Listed in this table are 11 point defects in crystals that contain hafnium, together with their gap between filled and empty levels and maximum shift of a host atom. All values were calculated with PBE using VASP.

```
crystal,crystal structure,defect,gap between filled and empty levels (eV),max. shift of a host atom (Å)
ZrHf3O8,I-42m,"Zr-on-Hf antisite (site 1 of 2), cell of 24 atoms",4.35,0.02
HfPdSi,Pnma,"Pd vacancy, cell of 23 atoms",0.00,0.10
Sr2HfTiO6,I4/m,"Ti-on-Hf antisite, cell of 40 atoms",2.56,0.14
HfO2,P4_2/nmc,"Hf vacancy, cell of 23 atoms",0.12,0.19
HfPtSi,Pnma,"Pt-on-Si antisite, cell of 24 atoms",0.00,0.20
ZrHfO4,P-4m2,"Hf interstitial, cell of 25 atoms",0.70,0.23
HfTeSe,–,"Hf vacancy, sheet, cell of 35 atoms",0.03,0.41
Ba2HfTiO6,Amm2,"Li interstitial, cell of 31 atoms",0.00,0.42
Hf2SiSnO8,Cmm2,"O vacancy (site 2 of 4), cell of 23 atoms",2.59,0.70
Zr2HfGeS8,P-42m,"S vacancy (3-fold site), cell of 23 atoms",0.91,1.05
Hf3SnO8,P-43m,"O interstitial, cell of 25 atoms",3.13,1.12
```

Within this set of crystals, the gap between filled and empty levels shows no evident dependence on the maximum shift of a host atom. The maximum shift of a host atom ranges from 0.02 Å for the Zr-on-Hf antisite in ZrHf3O8 to 1.12 Å for the O interstitial in Hf3SnO8.